Gap between filled and empty levels, defect formation energy, outward shift of the neighbours and maximum shift of a host atom across point defects in crystals that contain antimony

This screening covered 7 point defects in crystals that contain antimony. Their gap between filled and empty levels, defect formation energy, outward shift of the neighbours and maximum shift of a host atom were computed with PBE+D3(BJ) in VASP and are collected in the table.

| crystal | crystal structure | defect | gap between filled and empty levels (eV) | defect formation energy (eV) | mean outward shift of neighbours (Å) | max. shift of a host atom (Å) |
|---|---|---|---|---|---|---|
| Bi2SbTe3 | P3m1 | Sb-on-Bi antisite (site 4 of 4), cell of 36 atoms | 0.076 | 0.05 | −0.058 | 0.059 |
| BiSb3Te6 | R3m | Te vacancy (site 2 of 6), cell of 29 atoms | 0.133 | 1.58 | −0.149 | 0.159 |
| Sb2Te2Se | Cm | Se vacancy (site 2 of 3), cell of 29 atoms | 0.167 | 1.58 | −0.121 | 0.258 |
| Sb4Te3Se3 | P-1 | Se vacancy (3-fold site), cell of 29 atoms | 0.121 | 1.65 | −0.158 | 0.458 |
| SbSeI | Pnma | Se-on-I antisite, cell of 24 atoms | 0.000 | 1.67 | −0.179 | 0.181 |
| BiSbTe2S | R3m | Sb-on-S antisite, cell of 35 atoms | 0.000 | 1.74 | 0.098 | 0.155 |
| Bi2Sb2Se3S3 | R3m | Se-on-Bi antisite (next to 3 S and 3 Se), cell of 30 atoms | 0.000 | 1.91 | −0.089 | 0.307 |

Sorting the table by gap between filled and empty levels shows the defect formation energy mostly decreasing as the gap between filled and empty levels increases. The Te vacancy in BiSb3Te6 goes against the trend when set beside the Sb-on-Bi antisite in Bi2SbTe3. Its gap between filled and empty levels is larger, 0.133 eV against 0.076 eV, while its defect formation energy is higher, 1.58 eV against 0.05 eV.

All defects considered here are neutral. Their energies refer to exchanging atoms with the pure elements.